Calculations with VASP 6.6.1 at the LDA level yielded the minimum direct gaps reported below for 9 crystals of four elements. The crystal structures used in these calculations had previously been relaxed at the PBE level. The mean atomic mass requires no calculation, as it is fixed by the chemical formula.

| crystal | mean atomic mass (u) | minimum direct gap (eV) |
|---|---|---|
| Li16Nb2N8O (R-3) | 15.7 | 3.459 |
| HfTi2SnO8 (P2) | 43.4 | 2.971 |
| Sc2Al3BN6 (Cm) | 22.1 | 2.736 |
| NaLiPdH4 (I-4m2) | 20.1 | 2.164 |
| CdBiS2Br (C2/m) | 93.1 | 1.566 |
| AlGaTeO6 (P-42_1m) | 35.6 | 1.180 |
| Y3Sc2InN6 (P3m1) | 46.3 | 0.950 |
| Ge2SnTe2S (Cm) | 91.9 | 0.565 |
| Cs2Mg3SeN2 (P6/mmm) | 55.7 | 0.182 |

The minimum direct gap tends to decrease as the mean atomic mass increases, so that crystals whose mean atomic mass is higher mostly show a smaller minimum direct gap. Not all pairs follow the trend. For HfTi2SnO8, the mean atomic mass is higher than for NaLiPdH4 (43.4 u against 20.1 u), while the minimum direct gap of HfTi2SnO8 (2.971 eV) is larger than that of NaLiPdH4 (2.164 eV).